Lattice parameter a and density of states near the Fermi level in a set of crystals with the cubic Laves structure

I calculated the lattice parameter a and density of states near the Fermi level of 11 crystals with the cubic Laves structure with LDA in Quantum ESPRESSO 7.5 and list the results in the table below. Note on the mass column: these values follow from the formulas and were not computed.

```
crystal  mean atomic mass (u)  a (Å)  DOS within 0.2 eV of the Fermi level (states/eV per atom)
ScNi2                    54.1   6.73                                                      0.670
ZrCo2                    69.7   6.73                                                      1.159
ZrZn2                    74.0   7.19                                                      1.231
CaPd2                    84.3   7.52                                                      0.580
BaRh2                   114.4   7.72                                                      1.334
MgW2                    130.7   7.46                                                      0.987
CaIr2                   141.5   7.43                                                      0.916
ScPt2                   145.0   7.37                                                      0.811
ZrW2                    153.0   7.52                                                      0.465
SrIr2                   157.4   7.58                                                      0.981
BaPt2                   175.8   7.84                                                      0.563
```

Among the crystals, 3 contain zirconium. Their mean lattice parameter a is 7.15 Å, compared with 7.46 Å for the others. I observe a tendency for the lattice parameter a to increase along with the mean atomic mass, with some exceptions. An exception: ScPt2 has a higher mean atomic mass than CaPd2 (145.0 u against 84.3 u), yet its lattice parameter a of 7.37 Å is smaller than the 7.52 Å of CaPd2.